### The band gap, Young's modulus and Debye temperature of crystals that contain strontium

This table gives calculated values of the band gap, Young's modulus and Debye temperature for 12 crystals that contain strontium, with every calculation done in the unnamed code at the r2SCAN level.

```
crystal,structure,band gap (eV),Young's modulus (GPa),elastic Debye temperature (K)
SrMgSi,P-6m2,0.00,63,330.8
Sr3ZrTiRuO9,P3m1,0.00,244,584.6
SrNiBr6,R-3m,0.00,17,134.6
SrTaNiAs2,I-4m2,0.00,73,228.8
SrTiNiAs2,I-4m2,0.00,79,282.1
BaSrLi2Bi2,P-3m1,0.90,58,213.4
SrMnSO6,P312,1.93,169,573.4
SrCaTe2,P4/mmm,2.07,59,232.4
BaSrTi2O6,Fm-3m,2.21,297,662.2
SrO,NiAs type,3.54,124,399.8
Sr3TaGa3Si2O14,P321,4.71,131,443.1
Ba2SrF6,P-3m1,7.30,72,301.9
```

The Young's modulus and the Debye temperature appear to be linked, since a higher Young's modulus generally comes with a higher Debye temperature in this set. Not all crystals fit this pattern, as the case of SrTaNiAs2 and SrMgSi shows: the Young's modulus of SrTaNiAs2 is higher (73 GPa against 63 GPa), while its Debye temperature is lower (228.8 K against 330.8 K).